## Computed densities of states near the Fermi level for crystals of space group Pmmn

The table holds 10 crystals of space group Pmmn. It lists their densities of states near the Fermi level. SIESTA 5.4.2 was used to compute these with LDA. The structures used here come from a relaxation with r2SCAN. Mean atomic mass is taken from the formula. It is not part of the computed results.

| crystal | DOS within 0.2 eV of the Fermi level (states/eV per atom) | mean atomic mass (u) |
|---|---|---|
| Cu3Sn | 0.261 | 77 |
| AlAg3 | 0.305 | 88 |
| Cu2AuSn | 0.263 | 111 |
| TiTaC2 | 0.304 | 63 |
| Zr2SiC | 0.270 | 56 |
| Ta2SiC | 0.522 | 100 |
| HfTiN2 | 0.356 | 64 |
| Ag2PdSn | 0.365 | 110 |
| NiSi | 0.280 | 43 |
| AlCu3 | 0.320 | 54 |

Ta2SiC has the highest density of states near the Fermi level in the table, at 0.522 states/eV per atom. Cu3Sn has the lowest, at 0.261 states/eV per atom. There is no clear trend of the density of states near the Fermi level with the mean atomic mass in this table.